### Computed minimum direct gap and mean nearest-neighbour distance across films that contain fluorine

For 13 films that contain fluorine, the table gives the minimum direct gap and mean nearest-neighbour distance. These are calculated values, obtained with PBE in GPAW 26.7.0.

| crystal | crystal structure | film | minimum direct gap (eV) | mean nearest-neighbour distance (Å) |
|---|---|---|---|---|
| K2SiF6(110) | – | 12 Å, F at the surface | 6.70 | 1.9709 |
| RbAlF4(100) | P4/mbm | 10.4 Å | 5.96 | 1.9796 |
| BaF2(010) | Pnma | 6.2 Å | 5.59 | 2.5559 |
| BaCaF4(11-20) | R-3m | 8.4 Å | 5.52 | 2.3760 |
| Sr2ClF3(11-20) | R3m | 4.2 Å | 5.07 | 2.4304 |
| K2TiF6(10-10) | P-3m1 | 10.1 Å | 4.85 | 2.0799 |
| SrF2(311) | fluorite | 5.3 Å | 4.73 | 2.3199 |
| PbF2(111) | fluorite | 6.9 Å | 4.57 | 2.4381 |
| Cs2CdF4(001) | I4/mmm | 22.3 Å | 4.55 | 2.4869 |
| YAgF4(11-20) | R-3m | 7.9 Å | 2.74 | 2.2292 |
| K2PtF6(10-10) | P-3m1 | 5.1 Å | 2.42 | 2.1456 |
| K2SiBrF5(110) | – | 12 Å, Br at the surface | 1.60 | 2.0479 |
| BaZnPF(100) | P4/nmm | 4.2 Å | 1.22 | 2.4775 |

There is no clear trend linking the minimum direct gap to the mean nearest-neighbour distance in this set.